Table of point defects in crystals that contain silicon with their computed distance to the site's neighbours, change in volume per atom and maximum gap near the Fermi level

The table below lists 11 point defects in crystals that contain silicon with their distance to the site's neighbours, change in volume per atom and maximum gap near the Fermi level. All of these values come from r2SCAN calculations run in VASP.

```
crystal    crystal structure                      defect  mean distance to neighbours (Å)  change in volume (%)  max. gap near the Fermi level (eV)
Si3N4                 P6_3/m  Ge-doped, cell of 28 atoms                           1.8207                   1.5                                 4.7
SiGe5N8                   Pm                     12.5% O                           1.8887                   3.3                                 1.7
Zn2SiSnN4                 Pc                      25% Al                           1.8912                   0.5                                 1.8
Si2GeSnO8                 Pm                    12.5% Al                           1.9057                   1.0                                 3.2
Si5SnC6                 P3m1                     16.7% N                           1.9126                  −0.7                                 0.9
Si4PbC5                  I-4                        5% N                           1.9550                  −0.4                                 2.3
SiO2                  P3_221                    16.7% Sb                           1.9738                   6.5                                 2.6
Si7SnC8                   Cm  Sb-doped, cell of 32 atoms                           2.0916                   2.9                                 1.9
Si5GeN8                   Cc  Ce-doped, cell of 28 atoms                           2.1736                   5.1                                 1.9
TiSiC2                   R3m                     12.5% P                           2.2351                   7.4                                 1.2
Si7Sn                  P-4m2                    3.57% Ga                           2.4023                   0.4                                 0.5
```

The change in volume per atom spans from −0.7 % for Si5SnC6 with 16.7% N up to 7.4 % for TiSiC2 with 12.5% P. Sorting by distance to the site's neighbours tells you little about the change in volume per atom. The two don't follow each other in any obvious way in this set. If we split the table, the 5 crystals that contain tin average 0.8 % in change in volume per atom, and the others average 3.9 %.